# Minimum direct gap and effective electron mass of crystals that contain calcium

The table below lists the minimum direct gap and effective electron mass of 7 crystals that contain calcium, calculated with PBE+D3 in GPAW 26.7.0. Structural relaxation was done beforehand, with PBEsol. No calculation was needed for the mean atomic mass, which is obtained from the formula.

| crystal | minimum direct gap (eV) | electron mass (mₑ) | mean atomic mass (u) |
|---|---|---|---|
| CaCd2P2 (P-3m1) | 1.003 | 0.12 | 65.4 |
| CaMg2Bi2 (P-3m1) | 0.549 | 0.04 | 101.3 |
| Ca3PCl3 (Pm-3m) | 1.770 | 0.44 | 36.8 |
| CaZn2P2 (P-3m1) | 1.100 | 0.33 | 46.6 |
| Ca4Sb2O (I4/mmm) | 1.163 | 0.22 | 60.0 |
| Ca2SbCl (P3m1) | 1.467 | 0.35 | 59.3 |
| Ca3AsCl3 (Pm-3m) | 1.758 | 0.44 | 43.1 |

There is a general tendency for the effective electron mass to rise with the minimum direct gap: a larger minimum direct gap mostly goes with a larger effective electron mass. The trend does not hold everywhere. Compare Ca4Sb2O and CaZn2P2, with a minimum direct gap of 1.163 eV and 1.100 eV respectively. Although Ca4Sb2O has the larger minimum direct gap, its effective electron mass of 0.22 mₑ is smaller than the 0.33 mₑ found for CaZn2P2. Ca3PCl3 has the largest minimum direct gap in the table, at 1.770 eV, whereas the smallest minimum direct gap belongs to CaMg2Bi2, at 0.549 eV. Averaged over the 3 crystals that contain chlorine, the minimum direct gap is 1.665 eV. The remaining crystals average 0.954 eV.